We report the minimum direct gap and layer spacing of 7 sheets that contain selenium, calculated at the rVV10 level with VASP 6.6.1.

| crystal | form | minimum direct gap (eV) | layer spacing (Å) |
|---|---|---|---|
| MoSeS | 3 layers | 1.5 | 6.412 |
| HfSe2 | 4 layers | 1.4 | 6.355 |
| WMoSe4 | 2 layers | 1.3 | 6.608 |
| GeSnSe2 | 2 layers | 0.9 | 5.761 |
| InSbSe3 | 2 layers | 0.8 | 9.424 |
| MoTeSe | 2 layers | 0.7 | 6.866 |
| SnBiSbSe4 | 2 layers | 0.3 | 13.210 |

With 1.5 eV, the minimum direct gap of MoSeS is the largest in the set. At the other end, SnBiSbSe4 has 0.3 eV. Where the minimum direct gap is larger, the layer spacing is usually smaller. Compared with GeSnSe2, MoSeS has a larger minimum direct gap (1.5 eV versus 0.9 eV) and yet a larger layer spacing (6.412 Å versus 5.761 Å).